**Crystals of space group Pmmm that contain boron and their density, lattice parameter a and density of states near the Fermi level**

This table covers 10 crystals of space group Pmmm that contain boron. For each, it gives the density, lattice parameter a and density of states near the Fermi level. We calculated them with PBE in VASP.

\begin{tabular}{lrrr}
\hline
crystal & density (g/cm³) & a (Å) & DOS within 0.2 eV of the Fermi level (states/eV per atom) \\
\hline
ScAlB4 & 3.453 & 3.10 & 0.237 \\
ScVB4 & 4.365 & 3.05 & 0.203 \\
NbAlB4 & 5.093 & 3.04 & 0.218 \\
Cr3AlB4 & 5.380 & 2.94 & 0.495 \\
Cr3GaB4 & 6.346 & 2.95 & 0.580 \\
HfAlB4 & 7.425 & 3.09 & 0.145 \\
ScNbB4 & 5.282 & 3.10 & 0.122 \\
VMnB4 & 5.353 & 3.00 & 0.413 \\
AgGeB4 & 5.844 & 3.04 & 0.285 \\
ScCrB4 & 4.441 & 3.04 & 0.232 \\
\hline
\end{tabular}

We can split the table in two. The 3 crystals that contain chromium average 2.98 Å in lattice parameter a. The others average 3.06 Å. In most cases, a larger lattice parameter a comes with a lower density of states near the Fermi level. ScAlB4 and ScVB4 go against this trend. ScAlB4 has the larger lattice parameter a of the two, 3.10 Å against 3.05 Å. Yet its density of states near the Fermi level is higher: 0.237 states/eV per atom against 0.203 states/eV per atom.